## Elastic constant C12, minimum optical phonon frequency, elastic constant C44 and formation energy of crystals of space group P4/mmm

Calculated values of elastic constant C12, minimum optical phonon frequency, elastic constant C44 and formation energy are given below for 9 crystals of space group P4/mmm. All were obtained with SevenNet-l3i5 using SevenNet 0.13.0.

```
crystal    C12 (GPa)  min. optical phonon at Γ (cm⁻¹)  C44 (GPa)  formation energy (eV/atom)
Co7Ru         121.18                           120.12        145                        0.05
CoNi6Pd       189.80                           115.98         99                        0.03
HfVNi2        162.52                            95.10         35                       -0.27
Co5Pd          33.28                            92.09        113                       -0.01
SrCaCu2S4      61.61                            62.74         19                       -1.03
Ca6SiSnO2      32.83                            54.42         38                       -1.55
NaLaTa2O6      99.07                            28.00         31                       -2.76
Fe7NiN2     -2099.50                            25.03         40                       -0.07
Co2RuMo       258.77                           -60.37        145                        0.04
```

The highest formation energy in the table is found for Co7Ru (0.05 eV/atom), the lowest for NaLaTa2O6 (-2.76 eV/atom). Where the elastic constant C44 is higher, the formation energy is, as a rule, higher too. An exception is formed by Co5Pd and CoNi6Pd: the elastic constant C44 of Co5Pd (113 GPa) is higher than that of CoNi6Pd (99 GPa), yet its formation energy (-0.01 eV/atom) is lower than that of CoNi6Pd (0.03 eV/atom). For the 4 crystals that contain cobalt, the formation energy averages 0.03 eV/atom, whereas the remaining crystals average -1.14 eV/atom. In the table of phonon frequencies, a negative value is used to denote an imaginary frequency, and such a frequency indicates that the structure is not stable in this form.